Calculations with LDA in Quantum ESPRESSO 7.5 give the net spin moment per atom and density of states near the Fermi level shown here. The set holds 16 crystals that contain manganese. Before these calculations, the crystal structures had been relaxed with another method, PBE.

```
crystal	net moment per atom (μB)	DOS within 0.2 eV of the Fermi level (states/eV per atom)
MnWB8 (P2/m)	0.057	0.2
MnCuSe2 (R-3m)	1.001	0.3
MnAu2 (I4/mmm)	1.332	0.3
MnCuS2 (R-3m)	0.990	0.4
MnZnNi2 (Pmmm)	1.064	0.5
MnMoB2 (I4_1md)	0.424	0.5
MnO (rock salt)	2.300	0.5
Mn2AlB2 (Cmmm)	0.119	0.6
CaMnSi (P4/nmm)	0.616	0.8
MnFeCoPt (P4mm)	2.151	0.8
MnSi (P2_13)	0.395	0.8
MnFePt6 (P4/mmm)	1.084	0.9
BaMnSb2 (I4/mmm)	0.985	0.9
Mn6Hg2CN (P4/mmm)	1.703	1.1
MnPt4 (I4/mmm)	0.739	1.3
MnNi4 (I4/mmm)	0.999	1.8
```

No clear link between net spin moment per atom and density of states near the Fermi level appears here. Net spin moment per atom spans from 0.057 μB for MnWB8 to 2.300 μB for MnO. So MnO has the largest net spin moment per atom and MnWB8 the smallest net spin moment per atom.